We calculate band gap, density and volume per atom for 15 crystals that contain phosphorus with LDA, running GPAW, and list the results below. The mean atomic mass follows from the formula of each crystal and is no output of the calculations.

| crystal | structure | band gap (eV) | density (g/cm³) | mean atomic mass (u) | volume per atom (Å³) |
|---|---|---|---|---|---|
| Cu3P | P6_3/mmc | 0.000 | 7.7 | 55.40 | 11.9 |
| TaNbP2 | P3m1 | 0.000 | 7.6 | 83.95 | 18.4 |
| TaMoP2Cl2 | P-6m2 | 0.000 | 6.8 | 68.29 | 16.8 |
| VP | NiAs type | 0.000 | 5.4 | 40.96 | 12.7 |
| Ga4SbAs2P | Pmm2 | 0.280 | 5.3 | 72.68 | 22.9 |
| GaP | WC type | 0.000 | 5.0 | 50.35 | 16.9 |
| MgNiP | half-Heusler | 0.000 | 4.6 | 37.99 | 13.8 |
| AlIn2P3 | I-4m2 | 1.306 | 4.2 | 58.26 | 23.0 |
| InB3P4 | I-42m | 0.572 | 4.0 | 33.89 | 14.0 |
| Al2InP2N | I-4m2 | 0.335 | 3.9 | 40.79 | 17.2 |
| Mg2SnPF3 | P4/mmm | 0.000 | 3.6 | 36.47 | 16.9 |
| Na4HgP2 | R-3m | 0.874 | 3.4 | 50.64 | 24.7 |
| Al3GaAsP3 | Amm2 | 1.143 | 3.2 | 39.81 | 20.6 |
| Al3InP4 | P-43m | 1.612 | 3.1 | 39.96 | 21.1 |
| LiMgP | half-Heusler | 1.386 | 2.0 | 20.74 | 17.2 |

Among these crystals, 4 contain aluminium. Their band gap averages 1.099 eV, while the rest average 0.283 eV. The table shows the density mostly running against the band gap: larger band gap, lower density. Ga4SbAs2P and Mg2SnPF3 do not fit the tendency. With the larger band gap (0.280 eV against 0.000 eV), Ga4SbAs2P still has the higher density (5.3 g/cm³ against 3.6 g/cm³).